Below are the formation energy and bulk modulus for 18 crystals that contain tellurium, calculated with r2SCAN as implemented in the unnamed plane-wave code.

| crystal | formation energy (eV/atom) | bulk modulus (GPa) |
|---|---|---|
| K2AlInTe4 (I-42m) | -0.93 | 20 |
| Li3TlTe3 (Pm-3m) | -0.61 | 28 |
| GeSn2Te3Se (Cm) | -0.17 | 36 |
| MgGa2TeSe3 (P1) | -0.84 | 36 |
| Sn4TeSe2S5 (Cm) | -0.42 | 41 |
| AgInTe2 (I-42d) | -0.37 | 42 |
| ZnHg2Te3 (Imm2) | -0.31 | 43 |
| GeSn4Te5 (R-3m) | -0.20 | 45 |
| Hg4TeSe3 (P-43m) | -0.23 | 47 |
| Cd3PbTe4 (Pm-3m) | -0.40 | 50 |
| Mg6Te5Se (C2/m) | -1.05 | 52 |
| Zn3CdTe2Se2 (Fmm2) | -0.67 | 53 |
| In3Ag3Te5Se (Cm) | -0.29 | 55 |
| Cu4SiGeTe6 (Cm) | -0.11 | 57 |
| AlNi2AgTe4 (I-42m) | -0.18 | 61 |
| NiTe (NiAs type) | -0.15 | 106 |
| Zr2TeSO2 (P2_1) | -2.47 | 122 |
| RuTeSe (Pmn2_1) | -0.44 | 125 |

Looking at the bulk modulus, the extremes are RuTeSe at 125 GPa and K2AlInTe4 at 20 GPa. There is no obvious connection between the formation energy and the bulk modulus across these crystals.